**Computed band gap and volume per atom for crystals that contain sulfur**

The table below lists the band gap and volume per atom of 7 crystals that contain sulfur, calculated with HSE03 in the unnamed code. The mean atomic mass is not a calculated result. It follows directly from the formula. Some of these crystals exist only on paper, and calculations like these do not show which of them can be made.

| crystal | band gap (eV) | mean atomic mass (u) | volume per atom (Å³) |
|---|---|---|---|
| CdCu2SnSe3S (Cm) | 0.63 | 78.4 | 24.037 |
| ZnCu2SnSe3S (Cm) | 0.61 | 72.5 | 22.655 |
| CaCu2SnSe3S (Cm) | 1.41 | 69.4 | 25.227 |
| AgCSN (R3m) | 3.16 | 41.5 | 23.660 |
| CuAg2C3S3N3 (Cm) | 3.04 | 37.8 | 21.545 |
| Cu2AgC3S3N3 (Cm) | 3.08 | 34.1 | 19.641 |
| CuCSN (R3m) | 3.31 | 30.4 | 17.955 |

There is a clear tendency in the table. Crystals whose mean atomic mass is higher usually have a volume per atom that is larger. One pair that goes against it is CdCu2SnSe3S (mean atomic mass 78.4 u, volume per atom 24.037 Å³) and CaCu2SnSe3S (mean atomic mass 69.4 u, volume per atom 25.227 Å³). CdCu2SnSe3S has the higher mean atomic mass, yet its volume per atom is smaller. Start with the extremes: the volume per atom is largest for CaCu2SnSe3S, at 25.227 Å³, and smallest for CuCSN, at 17.955 Å³. Take the 3 crystals that contain selenium. Their mean volume per atom is 23.973 Å³, against 20.700 Å³ for the others.